The table below lists the mean nearest-neighbour distance and formation energy of 7 crystals of space group P3m1 that contain tin, all calculated with LDA in SIESTA.

```
crystal	mean nearest-neighbour distance (Å)	formation energy (eV/atom)
Ag2AuSn	2.86	0.0811
TaSnPbC	2.35	0.6298
TiSnS4	2.49	-1.0306
TiSnSe4	2.63	-0.7274
SiGe4Sn3	2.53	0.1047
CuAg2Sn	2.70	0.2100
TiSnTe4	2.85	-0.3601
```

Looking down the column, TaSnPbC has the highest formation energy in the table (0.6298 eV/atom), while TiSnS4 has the lowest (-1.0306 eV/atom). Next, look at formation energy against mean nearest-neighbour distance. Here the values do not follow any clear pattern. The 3 crystals that contain titanium have a mean formation energy of -0.7060 eV/atom. For the others, the mean is 0.2564 eV/atom. Consider the series TiSnS4 -1.0306 eV/atom, TiSnSe4 -0.7274 eV/atom, TiSnTe4 -0.3601 eV/atom. From one crystal to the next, a single element is replaced by the one below it in the same group, and each time the formation energy increases.